The following table gives the density of states near the Fermi level and maximum atomic spin moment of 12 films with (110) faces. The values are results of LDA calculations carried out in FLEUR MaX-R8.1. Geometries were taken from a prior relaxation with PBEsol.

| crystal | crystal structure | film | DOS within 0.2 eV of the Fermi level (states/eV per atom) | max. spin moment of an atom (μB) |
|---|---|---|---|---|
| NiPt(110) | P4/mmm | 3.8 Å | 1.83 | 0.7 |
| MnZn(110) | CsCl type | 6.2 Å | 0.94 | 3.2 |
| FeNi(110) | P4/mmm | 3.5 Å | 1.04 | 2.8 |
| FePt2Ru(110) | – | 8 Å, Ru at the surface | 1.57 | 2.5 |
| MnAl2Pt3(110) | – | 13 Å, Mn at the surface | 0.51 | 3.9 |
| Ni(110) | fcc | 7.3 Å | 1.87 | 0.7 |
| FePt(110) | P4/mmm | 11.4 Å | 0.93 | 3.0 |
| Fe(110) | – | 14 Å, Fe at the surface | 1.13 | 2.3 |
| AlCoAgIr(110) | – | 8 Å, Ag at the surface | 1.08 | 1.2 |
| Ti2ZnAg(110) | P4/mmm | 4.0 Å | 1.38 | 0.6 |
| Fe2Co5(110) | – | 9 Å, Fe at the surface | 1.20 | 2.8 |
| CoNi(110) | P4/mmm | 6.9 Å | 1.38 | 1.8 |

Of the crystals in the table, Ni(110) has the highest density of states near the Fermi level, at 1.87 states/eV per atom, and MnAl2Pt3(110) the lowest, at 0.51 states/eV per atom. The maximum atomic spin moment and the density of states near the Fermi level broadly run against each other: crystals whose maximum atomic spin moment is larger mostly have a lower density of states near the Fermi level. FePt2Ru(110) and AlCoAgIr(110) do not fit the pattern. With 2.5 μB, FePt2Ru(110) has a larger maximum atomic spin moment than AlCoAgIr(110) with 1.2 μB, yet the density of states near the Fermi level of FePt2Ru(110) (1.57 states/eV per atom) is higher than that of AlCoAgIr(110) (1.08 states/eV per atom). For the 4 crystals that contain nickel, the mean density of states near the Fermi level comes to 1.53 states/eV per atom. The remaining crystals average 1.09 states/eV per atom.